This entry collects the band gap, effective electron mass and volume per atom of 15 crystals of two elements. All values come from r2SCAN+D4 calculations run in VASP 6.6.1.

```
crystal     structure  band gap (eV)  electron mass (mₑ)  volume per atom (Å³)
GaSb      zinc blende            0.5               0.026                 28.48
GaSb         wurtzite            0.4               0.117                 28.46
CdAs2          I4_122            0.6               0.219                 25.00
Sb2S3            R-3m            0.6               0.222                 24.40
Mg2C     antifluorite            1.1               0.267                 13.14
BP        zinc blende            1.4               0.301                 11.51
AlN          wurtzite            5.0               0.314                 10.31
AlP       zinc blende            1.9               0.318                 20.30
AlP          wurtzite            2.3               0.319                 20.31
BSb       zinc blende            0.9               0.330                 17.97
Rb2Se    antifluorite            2.2               0.332                 43.10
TeBr2          rutile            1.0               0.476                 42.83
SiO2           P3_221            6.7               0.492                 12.42
NaF         rock salt            7.4               0.568                 11.88
LiF         rock salt           10.7               0.946                  7.82
```

The effective electron mass ranges from 0.026 mₑ for GaSb (zinc blende) to 0.946 mₑ for LiF. On the whole, the band gap follows the effective electron mass. Where the effective electron mass is larger, the band gap is usually larger too.

Compare TeBr2 with AlN. The former has the larger effective electron mass, 0.476 mₑ against 0.314 mₑ, but its band gap is smaller, 1.0 eV against 5.0 eV. Another departure from the trend appears with BSb and BP. Although the effective electron mass of BSb is larger (0.330 mₑ compared with 0.301 mₑ for BP), its band gap (0.9 eV) is smaller than that of BP (1.4 eV). A mean effective electron mass of 0.174 mₑ is found for the 4 crystals that contain antimony, compared with 0.414 mₑ for all other entries.